The numbers in this table are calculated, not measured: band gaps for 7 crystals of space group P3m1, from LDA runs in FLEUR. Before these calculations, all structures had been relaxed with PBE. The mean atomic mass is not a calculated result. It follows directly from the formula.

| crystal | mean atomic mass (u) | band gap (eV) |
|---|---|---|
| AgPd | 107.1 | 0.000 |
| Li3LaBiP | 66.6 | 0.193 |
| Li3LaSbP | 52.1 | 0.326 |
| Li3LaAsP | 44.3 | 0.501 |
| ScAl2Ga3N6 | 32.7 | 2.461 |
| LiAlO2 | 16.5 | 1.948 |
| AlBN2 | 16.5 | 4.092 |

The band gap runs from 0.000 eV for AgPd up to 4.092 eV for AlBN2. On the whole, crystals with a larger band gap have a lower mean atomic mass, though not every pair follows this.

ScAl2Ga3N6 and LiAlO2 don't fit this. The band gap of ScAl2Ga3N6 is larger (2.461 eV vs. 1.948 eV), but its mean atomic mass of 32.7 u is higher than the 16.5 u of LiAlO2. On average, the band gap is 2.834 eV for the 3 crystals that contain aluminium and 0.255 eV for the others.